We calculated the density and maximum zone-centre phonon frequency without LO shift for 16 crystals of four elements and collected the results in the table below. The method was PET-OMAD-S, and the program was UPET 0.3.1.

```
crystal       structure  density (g/cm³)  max. phonon at Γ, no LO shift (cm⁻¹)
AlSbAsP            P3m1             3.97                                 467.6
Ta2VCN2              Pm            11.72                                 747.1
Zr3Hf3Al6C10      P-3m1             6.93                                 802.4
AlGePbH            P3m1             6.84                                1328.5
Ru2Mo2CN3          P3m1             9.18                                 606.1
Y2AlIn3N6            Cm             6.97                                 634.5
Al3BAs2P2          P3m1             3.25                                 677.9
Mg2Hg2Te3Se        Fmm2             5.87                                 267.2
LaSc6GaN8          C2/m             5.15                                 637.3
AlIn2Sb2As        I-4m2             5.21                                 314.7
ZrNbSiGe           Pmmm             6.95                                 349.2
Na2Mg2SeC          Pmm2             2.37                                 616.0
Hg6TeSe2S3           Cm             7.87                                 260.8
Al3GaP2N2          P3m1             3.28                                 690.1
ZrMoSiGe         P4/mmm             7.45                                 323.0
Al2GaInP4         P-42m             3.50                                 416.8
```

The maximum zone-centre phonon frequency without LO shift was highest for AlGePbH at 1328.5 cm⁻¹ and lowest for Hg6TeSe2S3 at 260.8 cm⁻¹. We looked for a trend between the maximum zone-centre phonon frequency without LO shift and the density and did not find one in this table. With a maximum zone-centre phonon frequency without LO shift of 606.1 cm⁻¹, Ru2Mo2CN3 was almost level with Na2Mg2SeC at 616.0 cm⁻¹. The density, however, was 9.18 g/cm³ for Ru2Mo2CN3 and 2.37 g/cm³ for Na2Mg2SeC.